For 7 point defects in crystals that contain nickel we list here the density of states near the Fermi level and defect formation energy, which were obtained from calculations with r2SCAN, carried out in VASP.

| crystal | crystal structure | defect | DOS within 0.4 eV of the Fermi level (states/eV per atom) | defect formation energy (eV) |
|---|---|---|---|---|
| CoNi3MoSi7 | R3m | Co interstitial, cell of 37 atoms | 0.4 | -0.5 |
| LaMgNi4 | F-43m | Mg-on-Ni antisite, cell of 24 atoms | 0.7 | 0.6 |
| CoNiPt2Si4 | Pm | Co-on-Pt antisite (next to 2 Co, 2 Pt and 6 Si), cell of 32 atoms | 0.3 | 0.7 |
| AlNi | CsCl type | N interstitial, cell of 33 atoms | 0.4 | 1.7 |
| NiBi | NiAs type | Bi-on-Ni antisite, cell of 32 atoms | 0.6 | 2.5 |
| ZrNi3 | P6_3/mmc | Zr-on-Ni antisite, cell of 24 atoms | 0.5 | 4.0 |
| NiGe2 | fluorite | C interstitial, cell of 25 atoms | 0.4 | 4.1 |

No clear connection between the defect formation energy and the density of states near the Fermi level can be made out in this table. Of the crystals listed, the C interstitial in NiGe2 has the highest defect formation energy, 4.1 eV, and the Co interstitial in CoNi3MoSi7 the lowest, at -0.5 eV.